# Mean nearest-neighbour distance, energy above the bulk and layer spacing across sheets that contain platinum

This memo reports mean nearest-neighbour distance, energy above the bulk and layer spacing for 11 sheets that contain platinum. All values come from PBE+D3(BJ) calculations in VASP 6.6.1.

| crystal | form | mean nearest-neighbour distance (Å) | energy above the bulk (J/m²) | layer spacing (Å) |
|---|---|---|---|---|
| HfPtSe3S | 2 layers | 2.5124 | 0.5 | 5.898 |
| HfPtTeSe3 | 2 layers | 2.5893 | 0.5 | 6.162 |
| PtS2 | 3 layers | 2.3894 | 0.6 | 4.732 |
| PtSnTeSeS2 | 2 layers | 2.5368 | 0.5 | 5.657 |
| Pt5Se8S2 | 2 layers | 2.4743 | 0.7 | 4.979 |
| HfTaPtSe6 | 2 layers | 2.5489 | 0.5 | 6.020 |
| Pt2TeSe3 | 2 layers | 2.5657 | 0.8 | 9.777 |
| Pt3Te2 | 4 layers | 2.6466 | 0.8 | 8.212 |
| Pt4SeS7 | 3 layers | 2.3989 | 0.6 | 4.778 |
| Pt4SnSe10 | 2 layers | 2.5306 | 0.6 | 5.195 |
| PtAsBr | 3 layers | 2.5481 | 0.5 | 5.951 |

In general, where the mean nearest-neighbour distance is larger, the layer spacing is larger too. One exception is HfPtTeSe3 compared with Pt2TeSe3. Its mean nearest-neighbour distance is larger (2.5893 Å against 2.5657 Å), while its layer spacing is smaller (6.162 Å against 9.777 Å).